## Table of basal-plane phonon-limited resistivity at 300 K and longitudinal speed of sound for crystals of space group P4/mmm

Here are basal-plane phonon-limited resistivity at 300 K and longitudinal speed of sound for 9 crystals of space group P4/mmm. The calculations used PBEsol and were carried out in the unnamed plane-wave code.

```json
[
  {"crystal": "ZrVB2", "basal-plane phonon-limited resistivity at 300 K (μΩ cm)": 10, "longitudinal speed of sound (km/s)": 7.7},
  {"crystal": "TiAl5Co", "basal-plane phonon-limited resistivity at 300 K (μΩ cm)": 11, "longitudinal speed of sound (km/s)": 7.7},
  {"crystal": "HfTaNb2C4", "basal-plane phonon-limited resistivity at 300 K (μΩ cm)": 19, "longitudinal speed of sound (km/s)": 7.4},
  {"crystal": "NbNi2Rh", "basal-plane phonon-limited resistivity at 300 K (μΩ cm)": 10, "longitudinal speed of sound (km/s)": 6.3},
  {"crystal": "TiGa", "basal-plane phonon-limited resistivity at 300 K (μΩ cm)": 13, "longitudinal speed of sound (km/s)": 6.0},
  {"crystal": "Cu2RuMo", "basal-plane phonon-limited resistivity at 300 K (μΩ cm)": 11, "longitudinal speed of sound (km/s)": 5.7},
  {"crystal": "Al2PtMo", "basal-plane phonon-limited resistivity at 300 K (μΩ cm)": 22, "longitudinal speed of sound (km/s)": 5.3},
  {"crystal": "TiAgIr2", "basal-plane phonon-limited resistivity at 300 K (μΩ cm)": 25, "longitudinal speed of sound (km/s)": 5.2},
  {"crystal": "Y3Zn2Ag", "basal-plane phonon-limited resistivity at 300 K (μΩ cm)": 54, "longitudinal speed of sound (km/s)": 4.2}
]
```

A higher basal-plane phonon-limited resistivity at 300 K tends to go with a lower longitudinal speed of sound. Compare HfTaNb2C4 with Cu2RuMo. The basal-plane phonon-limited resistivity at 300 K of HfTaNb2C4, 19 μΩ cm, is higher than the 11 μΩ cm of Cu2RuMo. The longitudinal speed of sound of HfTaNb2C4, 7.4 km/s, is higher than the 5.7 km/s of Cu2RuMo. This goes against the tendency.